The table below lists the distance to the site's neighbours and density of states near the Fermi level of 18 point defects in crystals that contain nickel, all calculated with PBE in VASP.

```
crystal    crystal structure                                            defect  mean distance to neighbours (Å)  DOS within 0.4 eV of the Fermi level (states/eV per atom)
Fe2NiPt                 Cmmm                                          12.5% Co                             2.62                                                       0.80
Al3Ni2                  R-3m                                          7.14% Pd                             2.71                                                       0.69
NiSi2               fluorite                                            25% Zn                             2.51                                                       0.41
Al2Ni3Ag3               Pmm2                                          12.5% Cd                             2.75                                                       0.61
MnNiSb          half-Heusler                        Zn-doped, cell of 24 atoms                             2.69                                                       0.31
Al4Ni3Pt              P4/mmm                        Ga-doped, cell of 32 atoms                             2.64                                                       0.35
Fe3CoNiPd               Amm2                                            25% Pt                             2.61                                                       0.94
Fe3Co2Ni              P4/mmm   8.33% Cu, −3% biaxial strain in the (001) plane                             2.48                                                       0.95
Al4NiPt                 I422                                            25% Ag                             2.73                                                       0.42
Al2NiRu               P4/mmm                        Co-doped, cell of 32 atoms                             2.70                                                       0.36
MnCoNiPd                Pmmm                                            25% Zn                             2.65                                                       1.08
MnNi2Sb              Heusler                                            25% Li                             2.68                                                       0.45
MnCo4Ni3               P-4m2                                          16.7% Cu                             2.52                                                       1.18
Co2NiSi6               P-3m1                                            25% Fe                             2.32                                                       0.32
V6FeNi                  Pm-3                        Mn-doped, cell of 32 atoms                             2.60                                                       1.04
LaNi5                 P6/mmm                                          16.7% Ba                             3.15                                                       1.14
Ni                    I4/mmm  3.7% Zn, +1.5% biaxial strain in the (001) plane                             2.52                                                       1.51
CoNiO2                  R-3m                        Sb-doped, cell of 28 atoms                             2.26                                                       0.62
```

The density of states near the Fermi level ranges from 0.31 states/eV per atom for Zn-doped MnNiSb up to 1.51 states/eV per atom for Ni with 3.7% Zn. Across the table, the distance to the site's neighbours does not follow the density of states near the Fermi level in any clear way.